# Computed values of maximum atomic spin moment and Fermi velocity for crystals that contain iron

Calculations with PBE in SIESTA yield the maximum atomic spin moment and Fermi velocity of 9 crystals that contain iron, which the table collects. Relaxation of the crystal structures had been done with PBEsol before the present calculations. The mean atomic mass is not a result of the calculations but follows directly from the formula.

| crystal | structure | mean atomic mass (u) | max. spin moment of an atom (μB) | mean Fermi velocity (×10⁵ m/s) |
|---|---|---|---|---|
| FeNiSbCl | P3m1 | 68 | 2.7 | 1.71 |
| FeCo2Ni | P-6m2 | 58 | 2.4 | 2.60 |
| FeCu | R-3m | 60 | 2.5 | 3.93 |
| FeCu3 | Cu3Au type | 62 | 2.6 | 1.44 |
| CrInFeCu | P4mm | 72 | 3.0 | 2.04 |
| V2FeRu | P4/mmm | 65 | 1.4 | 2.29 |
| InFeCo2 | Heusler | 72 | 2.9 | 5.57 |
| Fe3Pd | Fm-3m | 68 | 2.9 | 2.56 |
| Fe2CoPd | P4/mmm | 69 | 2.9 | 3.59 |

The largest maximum atomic spin moment in the table belongs to CrInFeCu, the smallest maximum atomic spin moment to V2FeRu. As a tendency, the maximum atomic spin moment is larger in those crystals whose mean atomic mass is higher. V2FeRu and FeCu depart from this pattern. The mean atomic mass is higher for V2FeRu (65 u) than for FeCu (60 u), yet the maximum atomic spin moment of V2FeRu, at 1.4 μB, is smaller than the 2.5 μB found for FeCu.